# Computed substitution energy and gap between filled and empty levels of point defects in crystals that contain oxygen

The following 8 point defects in crystals that contain oxygen were calculated with PBE in ABINIT 10.8.3. The table gives their substitution energy and gap between filled and empty levels.

| crystal | crystal structure | defect | substitution energy (eV) | gap between filled and empty levels (eV) |
|---|---|---|---|---|
| ZrHfSi2O8 | I-4 | Ge-doped, cell of 24 atoms | 3.2 | 4.230 |
| Al2Ga2SiO8 | C2/m | Ge-doped, cell of 26 atoms | 2.8 | 0.000 |
| AlGa3O6 | Cm | S-doped, cell of 30 atoms | 4.1 | 1.482 |
| TaAlO4 | I4_1md | Sn-doped, cell of 36 atoms | 5.1 | 0.000 |
| NaLiCl2O8 | Amm2 | S-doped, cell of 24 atoms | -5.1 | 0.000 |
| Al2O3 | R-3c | Ga-doped, cell of 40 atoms | 3.2 | 5.464 |
| ScNbO4 | Pmc2_1 | Ta-doped, cell of 24 atoms | -0.6 | 3.156 |
| AlGaAg2O4 | P-3m1 | Si-doped, cell of 32 atoms | 1.9 | 0.000 |

The gap between filled and empty levels and the substitution energy show no clear relation in this table. Splitting the table, the 3 crystals that contain gallium give a mean gap between filled and empty levels of 0.494 eV and the others a mean of 2.570 eV. Only neutral defects are considered, and atoms are exchanged with the pure elements in the energies given.